The table below lists the Poisson's ratio, density and Debye temperature of 10 crystals that contain gallium, all calculated with MACE-MPA-0 in MACE.

```
crystal,Poisson's ratio,density (g/cm³),elastic Debye temperature (K)
Mn4AlGaC2 (P-6m2),0.2231,6.48,534.25
AlGaSe3 (Cc),0.2351,4.28,244.86
Sc3AlGaInN6 (Cm),0.2606,5.45,675.82
Al2Ga2SbN3 (Pm),0.2737,4.96,361.05
KGaO2 (R-3m),0.2745,4.66,489.87
Ga6In2SbAsP6 (P1),0.2841,4.52,322.48
Al2GaAsP2 (Cm),0.2953,3.34,420.80
MgGa2O4 (spinel),0.3016,5.03,574.01
Mg6ScAl2GaO12 (Pm),0.3844,3.30,490.37
Ga4CoIr3 (Im-3m),0.3977,13.73,265.62
```

In this table the Debye temperature and the density show no clear relation to each other. The density is highest for Ga4CoIr3 (13.73 g/cm³) and lowest for Mg6ScAl2GaO12 (3.30 g/cm³).